### Debye temperature, volume per atom and bulk modulus: crystals that contain antimony

Here are 14 crystals that contain antimony. The Debye temperature, volume per atom and bulk modulus in each row come from PBEsol calculations run in VASP.

| crystal | structure | elastic Debye temperature (K) | volume per atom (Å³) | bulk modulus (GPa) |
|---|---|---|---|---|
| Al2InSb3 | P3m1 | 245.69 | 31.0 | 49.87 |
| CaMgCdSb2 | P3m1 | 246.06 | 27.8 | 44.07 |
| Be2SiSnSbAs3 | P1 | 355.95 | 21.7 | 68.48 |
| AuSb2 | Pa-3 | 196.10 | 24.7 | 87.34 |
| In4Sb3N | P-4m2 | 177.31 | 28.7 | 53.58 |
| AlIn2SbAs2 | Cm | 249.82 | 28.3 | 54.60 |
| Ni3Sb | Cu3Au type | 384.06 | 12.5 | 191.50 |
| LaAuSb2 | P4/nmm | 215.07 | 25.3 | 75.05 |
| Y3ScPt4Sb4 | P-43m | 279.42 | 22.6 | 113.70 |
| KMnSb | P4/nmm | 212.43 | 27.6 | 25.29 |
| La4Sb3As | Pm-3m | 236.48 | 32.3 | 59.92 |
| B6SbP5 | P31m | 873.12 | 12.4 | 156.80 |
| Ga4BiSb3 | Pmm2 | 222.02 | 29.3 | 49.04 |
| Al3GaIn2Sb6 | P3m1 | 236.28 | 30.9 | 48.68 |

Crystals with a larger volume per atom mostly have a lower bulk modulus. Compare La4Sb3As and KMnSb. The volume per atom of La4Sb3As is larger, 32.3 Å³ against 27.6 Å³, but its bulk modulus is higher: 59.92 GPa against 25.29 GPa. Split the table: 4 crystals contain indium. Their mean volume per atom is 29.7 Å³, against 23.6 Å³ for the rest. The volume per atom ranges from 12.4 Å³ for B6SbP5 up to 32.3 Å³ for La4Sb3As.